# Calculated outward shift of the neighbours, defect formation energy and maximum shift of a host atom for point defects in crystals that contain phosphorus

For 10 point defects in crystals that contain phosphorus, the outward shift of the neighbours, defect formation energy and maximum shift of a host atom were computed at the PBE+D3(BJ) level with VASP 6.6.1. The values are given in the table.

```
crystal,crystal structure,defect,mean outward shift of neighbours (Å),defect formation energy (eV),max. shift of a host atom (Å)
NbPBr,P-6m2,"Nb vacancy (next to 6 P), −0.75% biaxial strain in the (0001) plane, cell of 23 atoms",-0.6,2.185,0.59
Pd3P2S8,P-3m1,"P vacancy, cell of 25 atoms",-0.5,2.706,1.55
AlBPN,P-6m2,"P vacancy, cell of 47 atoms",-0.3,5.715,0.31
SiP2,Pbam,"Si vacancy (site 1 of 2), cell of 47 atoms",-0.3,2.478,1.20
P4Te3,R-3m,"P-on-Te antisite (site 2 of 2), cell of 28 atoms",-0.2,-0.439,0.36
Al2GaB3P3N3,P-62m,"P vacancy, cell of 35 atoms",-0.1,6.152,0.11
ZrPCl,P3m1,"Cl vacancy, +0.8% biaxial strain in the (0001) plane, cell of 26 atoms",0.1,3.978,0.11
GaBPN,P-6m2,"Ga vacancy, cell of 35 atoms",0.1,7.643,0.43
AlPSe2S2,P-4,"Al-on-P antisite, cell of 24 atoms",0.2,0.351,0.19
AlB5P3N3,Cm,"N vacancy (site 2 of 3), cell of 35 atoms",0.2,3.359,0.67
```

The defect formation energy and the maximum shift of a host atom did not follow each other in any evident way. Of the crystals listed, the Ga vacancy in GaBPN had the highest defect formation energy (7.643 eV) and the P-on-Te antisite in P4Te3 the lowest (−0.439 eV).

Only neutral defects were considered, with energies referenced to atoms exchanged with the pure elements.